Listed below are the calculated band gap and energy above the bulk of 17 sheets that contain zinc. The calculations were done with PBE+D3(BJ) in VASP.

| crystal | form | band gap (eV) | energy above the bulk (J/m²) |
|---|---|---|---|
| Mg2ZnCl6 | 2 layers | 4.882 | 0.208 |
| ZnGeBr6 | 3 layers | 1.376 | 0.218 |
| ZnGa2S4 | single layer | 1.259 | 0.301 |
| MnZnPCl | single layer | 0.000 | 0.306 |
| ZnCuAsBr | single layer | 0.000 | 0.311 |
| Zn2AsBr | 2 layers | 0.000 | 0.316 |
| Zn2PBr | 3 layers | 0.000 | 0.322 |
| Zn2PI | 2 layers | 1.038 | 0.333 |
| Zn2NCl | single layer | 0.488 | 0.338 |
| Zn2Sn2Te3Se3 | single layer | 0.000 | 0.352 |
| ZnPTe3 | 2 layers | 0.372 | 0.374 |
| Zn2GeP2Cl2 | single layer | 1.151 | 0.387 |
| ZnBi2Se4 | 2 layers | 0.530 | 0.404 |
| ZnSiS3 | 3 layers | 0.000 | 0.456 |
| ZnSn3O4 | 3 layers | 0.879 | 0.456 |
| ZnSn7O8 | single layer | 2.675 | 0.489 |
| ZnCd3Se4 | 2 layers | 1.432 | 0.498 |

Among the crystals in the table, ZnCd3Se4 has the highest energy above the bulk (0.498 J/m²) and Mg2ZnCl6 has the lowest energy above the bulk (0.208 J/m²). The energy above the bulk does not follow the band gap in any obvious way here.